Minimum direct gaps across crystals that contain selenium

For 10 crystals that contain selenium, we calculated the minimum direct gaps. The calculations used LDA and were carried out in Quantum ESPRESSO. These calculations start from structures relaxed with PBEsol. The mean atomic mass is not a computed result. It follows directly from each formula.

| crystal | structure | minimum direct gap (eV) | mean atomic mass (u) |
|---|---|---|---|
| Mg2CrSeO8 | Amm2 | 2.6 | 25.6 |
| MgSe2O5 | C2/c | 3.5 | 32.8 |
| Mg2SeS | Cm | 2.6 | 39.9 |
| Mg4Se3S | P-43m | 2.5 | 45.8 |
| Zn2SeS | P-4m2 | 1.4 | 60.4 |
| ZnCd2SeS2 | P3m1 | 0.5 | 72.2 |
| Rb2SeI3Cl3 | R3m | 1.4 | 81.9 |
| WSe3 | P4/ncc | 0.5 | 105.2 |
| NaBiTeSe | P3m1 | 0.8 | 109.6 |
| YTlSe2 | R-3m | 1.7 | 112.8 |

As a rule, the mean atomic mass is lower where the minimum direct gap is larger. The tendency does not hold for YTlSe2 and ZnCd2SeS2. Of the two, YTlSe2 has the larger minimum direct gap, at 1.7 eV compared with 0.5 eV. But its mean atomic mass of 112.8 u is higher than the 72.2 u of ZnCd2SeS2. The 4 crystals that contain magnesium have a mean minimum direct gap of 2.8 eV. The others average 1.1 eV.